For 6 crystals that contain lutetium, the band gap and mean nearest-neighbour distance were calculated with r2SCAN+D4, using VASP, and are collected in the table below. The mean atomic mass is not a result of the calculations. It follows directly from the chemical formula.

| crystal | structure | band gap (eV) | mean nearest-neighbour distance (Å) | mean atomic mass (u) |
|---|---|---|---|---|
| LuF3 | P-3m1 | 8.392 | 2.18 | 58 |
| LuS | rock salt | 0.000 | 2.67 | 104 |
| LuN | rock salt | 0.594 | 2.36 | 94 |
| LuSe | rock salt | 0.000 | 2.79 | 127 |
| LuTe | rock salt | 0.000 | 3.00 | 151 |
| LuF3 | ReO3 type | 6.633 | 2.14 | 58 |

There is a general trend in the table. When the mean atomic mass is higher, the band gap is in most cases smaller.